The table lists the density and mean nearest-neighbour distance of 10 crystals of space group Pm-3n, calculated with PET-OMat-S in UPET. The mean atomic mass is fixed by the formula of each crystal.

| crystal | density (g/cm³) | mean nearest-neighbour distance (Å) | mean atomic mass (u) |
|---|---|---|---|
| ZnNi3O4 | 6.4 | 1.97 | 38.2 |
| Nb3In | 8.6 | 2.75 | 98.4 |
| V3As | 7.1 | 2.44 | 56.9 |
| V3Ni | 6.9 | 2.40 | 52.9 |
| TiGe3 | 6.4 | 2.65 | 66.4 |
| MgNi3O4 | 5.6 | 1.96 | 33.0 |
| Ta3Pb | 16.1 | 2.76 | 187.5 |
| Nb3As | 8.5 | 2.66 | 88.4 |
| V3Sn | 7.4 | 2.55 | 67.9 |
| Ta | 16.2 | 2.73 | 180.9 |

A larger mean nearest-neighbour distance mostly goes with a higher mean atomic mass in this table. Nb3In and Ta are one exception to this tendency: Nb3In has the larger mean nearest-neighbour distance (2.75 Å against 2.73 Å), yet its mean atomic mass is lower (98.4 u against 180.9 u). A similar mean nearest-neighbour distance does not imply a similar mean atomic mass: Nb3In and Ta3Pb have mean nearest-neighbour distances of 2.75 Å and 2.76 Å but mean atomic masses of 98.4 u and 187.5 u.